**Crystals of space group Cmmm that contain oxygen: band gaps**

Calculated with G0W0@PBEsol in VASP 6.6.1, the band gaps of 8 crystals of space group Cmmm that contain oxygen are set out below. The geometries were taken from an earlier relaxation with r2SCAN. The mean atomic mass is not a calculated result but follows from the formula.

| crystal | mean atomic mass (u) | band gap (eV) |
|---|---|---|
| HgPt3O6 | 88.2 | 0.85 |
| LaNbO4 | 49.3 | 3.39 |
| YNbO4 | 41.0 | 3.84 |
| SnSiO4 | 35.1 | 4.28 |
| VGaO4 | 30.8 | 1.60 |
| ZrSiO4 | 30.6 | 3.24 |
| VAlO4 | 23.7 | 1.48 |
| TiSiO4 | 23.3 | 2.89 |

The values of band gap span the interval between HgPt3O6, with 0.85 eV, and SnSiO4, with 4.28 eV. Judged from this table, band gap and mean atomic mass are not related in any obvious manner. For the 3 crystals that contain silicon, the band gap averages 3.47 eV. The remaining entries average 2.23 eV.